Below, 7 point defects in crystals that contain yttrium with their defect formation energy, outward shift of the neighbours and maximum gap near the Fermi level, each value calculated at the r2SCAN+D3(BJ) level in the unnamed plane-wave code.

| crystal | crystal structure | defect | defect formation energy (eV) | mean outward shift of neighbours (Å) | max. gap near the Fermi level (eV) |
|---|---|---|---|---|---|
| YInCdO4 | R3m | In vacancy, cell of 27 atoms | 8.6 | 0.37 | 1.17 |
| La5YO9 | Cm | La vacancy (site 1 of 5), cell of 44 atoms | 13.7 | 0.27 | 3.94 |
| Y2O3 | Ia-3 | Y vacancy (site 2 of 2), cell of 39 atoms | 5.4 | 0.22 | 4.46 |
| BaY2O4 | spinel | Ba vacancy, cell of 27 atoms | 9.4 | 0.09 | 3.53 |
| LaYO3 | R32 | O vacancy (site 1 of 2), cell of 39 atoms | 7.1 | 0.04 | 3.27 |
| YAl6GaIn4N12 | P1 | N vacancy (site 2 of 12), cell of 23 atoms | 4.3 | -0.01 | 1.90 |
| Y3Sc2Al3O12 | Ia-3d | Sc-on-Y antisite, cell of 80 atoms | 1.1 | -0.07 | 4.65 |

As a rule, defect formation energy and outward shift of the neighbours go up together here: a higher defect formation energy mostly comes with a larger outward shift of the neighbours. The tendency breaks for the La vacancy in La5YO9 and the In vacancy in YInCdO4. Although the defect formation energy of the La vacancy in La5YO9 (13.7 eV) is higher than that of the In vacancy in YInCdO4 (8.6 eV), the outward shift of the neighbours of the La vacancy in La5YO9 (0.27 Å) is smaller than that of the In vacancy in YInCdO4 (0.37 Å). The largest outward shift of the neighbours in the table belongs to the In vacancy in YInCdO4 (0.37 Å), the smallest to the Sc-on-Y antisite in Y3Sc2Al3O12 (-0.07 Å).